Calculated band gap, mean nearest-neighbour distance and bulk modulus of crystals of space group R3m

The table that follows gathers 9 crystals of space group R3m together with their band gap, mean nearest-neighbour distance and bulk modulus. The values are not measured but calculated, with GFN1-xTB as implemented in tblite.

| crystal | band gap (eV) | mean nearest-neighbour distance (Å) | bulk modulus (GPa) |
|---|---|---|---|
| NbMoS4 | 0.00 | 2.4468 | 52.6 |
| WS2 | 1.83 | 2.4175 | 62.1 |
| Ge3C | 0.00 | 2.1747 | 93.4 |
| B5As2P3 | 1.74 | 1.9927 | 160.0 |
| Si5SnC4 | 0.00 | 1.9237 | 172.6 |
| HfSi4PbN8 | 1.56 | 1.9103 | 166.0 |
| Si2PbN4 | 1.23 | 1.9099 | 158.1 |
| Si4GeSnN8 | 2.85 | 1.8818 | 212.2 |
| AlB4N5 | 1.05 | 1.5841 | 292.0 |

Looking down the table, I see that the crystals with a higher bulk modulus mostly show a smaller mean nearest-neighbour distance. A counterexample: Si5SnC4 (bulk modulus 172.6 GPa, mean nearest-neighbour distance 1.9237 Å) and Si2PbN4 (bulk modulus 158.1 GPa, mean nearest-neighbour distance 1.9099 Å). The bulk modulus of Si5SnC4 is higher, yet its mean nearest-neighbour distance is larger.